**Computed elastic constant C11, minimum optical phonon frequency and elastic constant C44 of selected crystals that contain sulfur**

The following elastic constant C11, minimum optical phonon frequency and elastic constant C44 of 16 crystals that contain sulfur come from calculations I ran in MACE 0.3.16 with MACE-MPA-0+D3(BJ).

```
crystal      structure  C11 (GPa)  min. optical phonon at Γ (cm⁻¹)  C44 (GPa)
Sb3AsTe5S          R3m      74.29                            26.13         27
AlGaSeS           P3m1     101.57                            28.90         14
InCdSbS            R3m      66.86                            33.62         13
ZnCdSeS            R3m      88.99                            45.68         15
HfSeS             P3m1     132.43                           127.37         10
NaTaSO2         P4/mmm     383.16                           -93.31         47
Al8Te2Se3S3       P3m1      62.10                            14.91         11
LaYS3             P3m1     101.93                            74.22         40
YAlS3              R32     134.85                            97.57         38
Ga8Te3Se3S2       P3m1      72.43                            14.90         14
Ga4Se3S           P3m1      96.79                            21.90         13
In2SeS           P-6m2      76.76                            23.74         14
ZrSeS             P3m1     126.83                           130.35          8
GaCuS2            R-3m     107.04                            75.92          7
B2S3            P3_121      59.28                            51.20         26
W2Mo2SeS7         P3m1     266.32                            15.45         12
```

The elastic constant C11 is highest for NaTaSO2 and lowest for B2S3. The minimum optical phonon frequency and the elastic constant C11 do not follow each other in any clear way here.

The phonon table uses negative numbers for imaginary frequencies. I read any such value as a sign that this form of the structure is not stable.